# Density of states near the Fermi level, net spin moment per atom and degree of spin polarisation near the Fermi level of crystals that contain iron

For 19 crystals that contain iron, the table gives the density of states near the Fermi level, net spin moment per atom and degree of spin polarisation near the Fermi level as calculated with BLYP in SIESTA. Before these calculations, the structures were relaxed with PBE. The mean atomic mass requires no calculation beyond the formula.

\begin{tabular}{lrrrr}
\hline
crystal & DOS within 0.2 eV of the Fermi level (states/eV per atom) & net moment per atom (μB) & degree of spin polarisation (\%) & mean atomic mass (u) \\
\hline
Fe3CoB4 (Pm) & 0.69 & 0.441 & 69 & 33.71 \\
FeCo2Ni (I4/mmm) & 0.98 & 1.617 & 69 & 58.10 \\
Fe2CoNi (P4/mmm) & 0.98 & 1.833 & 68 & 57.33 \\
Fe4Pd (R-3m) & 0.92 & 2.236 & 68 & 65.96 \\
Fe4Ni (R-3m) & 0.99 & 2.215 & 67 & 56.41 \\
Fe2CoPd (R3m) & 0.89 & 1.868 & 66 & 69.26 \\
FeAg3 (Fm-3m) & 0.78 & 0.745 & 63 & 94.86 \\
Fe2CoPd (P4/mmm) & 0.72 & 1.919 & 61 & 69.26 \\
FeNi3 (Cu3Au type) & 0.74 & 1.196 & 61 & 57.98 \\
Fe4Pt (R-3m) & 0.74 & 2.262 & 58 & 83.69 \\
FeCu3 (Fm-3m) & 0.56 & 0.718 & 47 & 61.62 \\
Fe3Ge (Cu3Au type) & 0.75 & 1.625 & 43 & 60.04 \\
MnFeNi6 (P4/mmm) & 0.72 & 1.252 & 40 & 57.87 \\
Fe5W3 (Im-3m) & 1.02 & 1.113 & 39 & 103.84 \\
MnFePd6 (P4/mmm) & 0.70 & 1.085 & 21 & 93.66 \\
MnFeCo6 (P4/mmm) & 1.48 & 1.633 & 20 & 58.05 \\
Fe5NiGeSn (Amm2) & 0.65 & 1.483 & 13 & 66.16 \\
Fe4Co (R-3m) & 0.51 & 2.353 & 12 & 56.46 \\
Fe4Co (I4/m) & 0.52 & 2.363 & 8 & 56.46 \\
\hline
\end{tabular}

Between the net spin moment per atom and the mean atomic mass there is no clear relation in this data. Highest value of net spin moment per atom: Fe4Co (I4/m), 2.363 μB. Lowest value: Fe3CoB4, 0.441 μB. The net spin moment per atom increases at every step along Fe4Ni 2.215 μB, Fe4Pd 2.236 μB, Fe4Pt 2.262 μB, where only one element changes down a group.